Calculated band gaps of crystals of space group P2_1/c

Below we give the band gaps for 12 crystals of space group P2_1/c, as calculated with PBE in SIESTA. A preceding relaxation with r2SCAN provides the crystal structures used here. The mean atomic mass does not come from the calculations but follows directly from the formula.

```
crystal  mean atomic mass (u)  band gap (eV)
RbBSe3                   66.6            1.6
Li2SeO4                  22.4            4.3
TaNbO4                   56.3            0.0
ZrO2                     41.1            3.5
IrAs2                   114.0            0.8
YNbO4                    41.0            2.1
HfTiSi2                  70.6            0.0
NaHSeO4                  23.9            3.7
LaTaO4                   64.0            3.4
BaSnS2                   80.0            1.7
HfSnO4                   60.2            2.5
Li2SO4                   15.7            6.3
```

We split the table into the 8 crystals that contain oxygen and the others. Their mean band gap is 3.2 eV and 1.0 eV, respectively. A larger band gap mostly goes with a lower mean atomic mass in this set. The trend does not hold for BaSnS2 and TaNbO4. Although the band gap of BaSnS2 is larger (1.7 eV against 0.0 eV), its mean atomic mass is higher (80.0 u against 56.3 u).